For 8 point defects in crystals that contain phosphorus, the gap between filled and empty levels and maximum atomic spin moment were calculated with HSE03 in VASP and are given in the table. The crystal structures had been relaxed beforehand with a different method, PBEsol.

| crystal | crystal structure | defect | gap between filled and empty levels (eV) | max. spin moment of an atom (μB) |
|---|---|---|---|---|
| GaIn4As2P3 | R3m | P-on-In antisite (site 1 of 4), cell of 30 atoms | 0.052 | 0.003 |
| Al2In3P5 | Imm2 | P vacancy (site 1 of 3), cell of 29 atoms | 0.246 | 0.186 |
| K4ZnP2 | R-3m | Ga-doped, +3% biaxial strain in the (0001) plane, cell of 28 atoms | 0.000 | 0.017 |
| AlP | zinc blende | Al-on-P antisite, cell of 32 atoms | 0.000 | 0.186 |
| Al3AsP2 | P3m1 | P interstitial, −1.2% biaxial strain in the (0001) plane, cell of 25 atoms | 0.492 | 0.278 |
| Li4CdP2 | R-3m | P-on-Cd antisite, cell of 28 atoms | 0.439 | 0.162 |
| AlGaIn4As2P4 | C222 | Sn-doped, cell of 24 atoms | 0.000 | 0.328 |
| Li3P | P6_3/mmc | Si-doped, +2% biaxial strain in the (0001) plane, cell of 72 atoms | 0.224 | 0.157 |

No clear trend links the gap between filled and empty levels to the maximum atomic spin moment here.